# Computed defect formation energy, maximum shift of a host atom and gap between filled and empty levels of point defects in crystals that contain sulfur

This table gives the defect formation energy, maximum shift of a host atom and gap between filled and empty levels of 11 point defects in crystals that contain sulfur. The values are results of calculations with PBE+D3 in CP2K.

| crystal | crystal structure | defect | defect formation energy (eV) | max. shift of a host atom (Å) | gap between filled and empty levels (eV) |
|---|---|---|---|---|---|
| MgS | rock salt | S vacancy, cell of 31 atoms | 4.47 | 0.08 | 1.4 |
| Al2SeS | P-6m2 | S interstitial, +1.5% biaxial strain in the (0001) plane, cell of 33 atoms | -0.95 | 0.69 | 1.2 |
| SnSeS | P6_3mc | S-on-Se antisite, +1.6% biaxial strain in the (0001) plane, cell of 24 atoms | -0.17 | 0.03 | 0.5 |
| Al4TeSe2S | P3m1 | S vacancy, cell of 31 atoms | 4.12 | 0.13 | 0.4 |
| SiSnSe2S2 | Pm | Se interstitial, cell of 25 atoms | 0.79 | 0.71 | 0.4 |
| Sn4SeS7 | Pm | S vacancy (site 7 of 7), cell of 23 atoms | 1.46 | 0.69 | 0.3 |
| Sn4Se3S5 | Pm | S vacancy (site 5 of 5), cell of 23 atoms | 1.52 | 0.65 | 0.3 |
| Sb2Te2S | P1 | Te-on-S antisite (site 1 of 3), cell of 30 atoms | 0.13 | 0.15 | 0.2 |
| Ag3SbS3 | R3c | Sb vacancy, cell of 27 atoms | 3.03 | 0.24 | 0.0 |
| GeSeS | P3m1 | S-on-Se antisite (site 1 of 2), cell of 24 atoms | -0.29 | 0.03 | 0.0 |
| Cu2ZnSnS4 | I-42m | Zn vacancy, cell of 31 atoms | 2.23 | 0.13 | 0.0 |

For these crystals, the gap between filled and empty levels and the maximum shift of a host atom appear to be unrelated.

The defects are neutral. Their energies refer to atoms exchanged with the pure elements.